Minimum direct gap and mean nearest-neighbour distance across crystals that contain magnesium

SIESTA 5.4.2 calculations with BLYP+D3 give the minimum direct gap and mean nearest-neighbour distance of the 9 crystals that contain magnesium listed here. The column of mean atomic mass follows directly from each formula.

| crystal | structure | minimum direct gap (eV) | mean atomic mass (u) | mean nearest-neighbour distance (Å) |
|---|---|---|---|---|
| NaLaMg4Bi4 | P2/m | 0.6 | 110 | 2.98 |
| NaLaMg4Sb4 | P2/m | 0.6 | 75 | 2.91 |
| Mg2PbTe2Se | Imm2 | 1.9 | 98 | 2.76 |
| NaLaMg4As4 | P2/m | 1.0 | 56 | 2.72 |
| MgCdCl4 | C2/m | 3.9 | 46 | 2.58 |
| Mg2Zn2SeS3 | P3m1 | 2.2 | 44 | 2.41 |
| MgGeP2 | Pna2_1 | 1.6 | 40 | 2.40 |
| MgZn5S6 | P3m1 | 2.4 | 45 | 2.36 |
| Mg2Zn3Cd2O7 | R3m | 0.2 | 42 | 2.03 |

Sorting by mean nearest-neighbour distance reveals no consistent pattern in the minimum direct gap. Averaged over the 3 crystals that contain lanthanum, the minimum direct gap is 0.7 eV. The remaining crystals average 2.0 eV. Extremes of minimum direct gap: MgCdCl4 at 3.9 eV and Mg2Zn3Cd2O7 at 0.2 eV.

Whether every one of these crystals can be made is not shown by these calculations. Some exist only on paper.